Calculated distance to the site's neighbours, substitution energy and change in volume per atom of phosphorus-doped crystals

We report the distance to the site's neighbours, substitution energy and change in volume per atom of 11 phosphorus-doped crystals. Every value results from a calculation with PET-MAD-S 1.6 in UPET.

\begin{tabular}{lrrrrr}
\hline
crystal & crystal structure & defect & mean distance to neighbours (Å) & substitution energy (eV) & change in volume (\%) \\
\hline
SiC & R-3m & P-doped, cell of 28 atoms & 1.847 & 0.43 & -1.1 \\
Bi2Se & I4\_1/amd & P-doped, cell of 24 atoms & 2.749 & 1.06 & 0.9 \\
SnAs & rock salt & P-doped, cell of 32 atoms & 2.828 & 0.14 & -0.6 \\
SiSn & Cm & P-doped, cell of 32 atoms & 2.607 & 0.00 & 0.1 \\
NbMo3As4 & Pm & P-doped, −1\% biaxial strain in the (001) plane, cell of 32 atoms & 2.645 & -0.71 & -0.2 \\
Ti8C5 & R-3m & P-doped, cell of 26 atoms & 2.320 & 0.37 & 3.7 \\
HfTiCN & R3m & P-doped, cell of 28 atoms & 2.392 & 1.34 & 3.3 \\
WSiC2 & P3m1 & P-doped, cell of 32 atoms & 2.181 & 0.88 & 3.4 \\
Si7Ge & P-4m2 & P-doped, −3\% biaxial strain in the (001) plane, cell of 32 atoms & 2.330 & -0.07 & -0.4 \\
Si3Ge3SnC & Pmm2 & P-doped, cell of 32 atoms & 2.388 & -1.76 & 3.4 \\
SnTe & rock salt & P-doped, cell of 32 atoms & 2.979 & 0.86 & -1.5 \\
\hline
\end{tabular}

With 1.34 eV, P-doped HfTiCN reaches the highest substitution energy of the set. P-doped Si3Ge3SnC marks the other end with -1.76 eV. The substitution energy and the change in volume per atom show no clear relation in this table.

We treat the defects as neutral and take the pure elements as the source and sink of the exchanged atoms.